For each of 12 sheets that contain oxygen, the table shows the minimum direct gap, energy above the bulk and mean nearest-neighbour distance. These figures were computed with r2SCAN+D3(BJ), using the unnamed plane-wave code.

| crystal | form | minimum direct gap (eV) | energy above the bulk (J/m²) | mean nearest-neighbour distance (Å) |
|---|---|---|---|---|
| V2O5 | single layer | 2.76 | 0.5 | 1.683 |
| LaYI2O2 | single layer | 4.25 | 0.3 | 2.649 |
| Sn2O3 | single layer | 2.44 | 0.3 | 2.070 |
| ZnSn3O4 | 3 layers | 1.87 | 0.5 | 2.073 |
| MgMn2O8 | 3 layers | 1.92 | 0.3 | 1.628 |
| AgNO2 | 2 layers | 1.92 | 0.5 | 1.464 |
| CdSn5O6 | 2 layers | 0.48 | 0.7 | 2.160 |
| Bi2S2O | 2 layers | 0.92 | 0.6 | 2.493 |
| Au2SO4 | single layer | 2.50 | 0.3 | 1.645 |
| Al2Si4O11 | single layer | 5.17 | 0.3 | 1.628 |
| BiBrO | 3 layers | 2.93 | 0.3 | 2.607 |
| NbI2O | 2 layers | 1.15 | 0.3 | 2.332 |

The mean nearest-neighbour distance is largest for LaYI2O2, at 2.649 Å, and smallest for AgNO2, at 1.464 Å. The mean nearest-neighbour distance does not follow the minimum direct gap in any consistent way here.